Computed values of formation energy and volume per atom for crystals that contain palladium

For this report I calculated the formation energy and volume per atom of 14 crystals that contain palladium with PBEsol, using VASP 6.6.1, and the results are collected in the table. The mean atomic mass follows from the formula of each crystal and was not obtained from the calculations.

```
crystal        structure  formation energy (eV/atom)  volume per atom (Å³)  mean atomic mass (u)
NiAuPdSb            P3m1                      0.0740                  18.4                120.96
In3Pd         Cu3Au type                     −0.0910                  20.6                112.72
CdPd2           P6_3/mmc                     −0.1417                  16.8                108.42
TiPd5              F-43m                     −0.1804                  15.4                 96.66
PdSeS             Pca2_1                     −0.2968                  19.8                 72.48
CuPdSn2             Pmma                     −0.3004                  19.1                101.85
Co2NiPdGe4            Pm                     −0.3714                  13.6                 71.69
Pd4Bi4TeSe3           R3                     −0.3786                  22.7                135.51
HfVNi4Pd2Ge4        I4mm                     −0.4240                  13.7                 80.63
Li2PdH2           I4/mmm                     −0.4555                   9.5                 24.46
CoPdSiGe          Pmn2_1                     −0.4644                  13.6                 66.52
NiPd2PtGe2         P-4m2                     −0.5000                  14.5                101.98
Co2PdS4           spinel                     −0.5260                  15.0                 50.36
Pd3IrSi3Ge            Pm                     −0.6115                  14.8                 83.55
```

Crystals with a higher mean atomic mass mostly have a larger volume per atom as well, though this is a tendency and not a strict rule. For NiPd2PtGe2 and PdSeS, the relation is reversed. The mean atomic mass of NiPd2PtGe2 is higher (101.98 u against 72.48 u), but its volume per atom is smaller (14.5 Å³ against 19.8 Å³). Likewise, HfVNi4Pd2Ge4 has a higher mean atomic mass than Co2PdS4 (80.63 u and 50.36 u), while the volume per atom I calculated for HfVNi4Pd2Ge4, 13.7 Å³, is smaller than the 15.0 Å³ I got for Co2PdS4. At the top of the range for volume per atom is Pd4Bi4TeSe3 with 22.7 Å³, and at the bottom is Li2PdH2 with 9.5 Å³.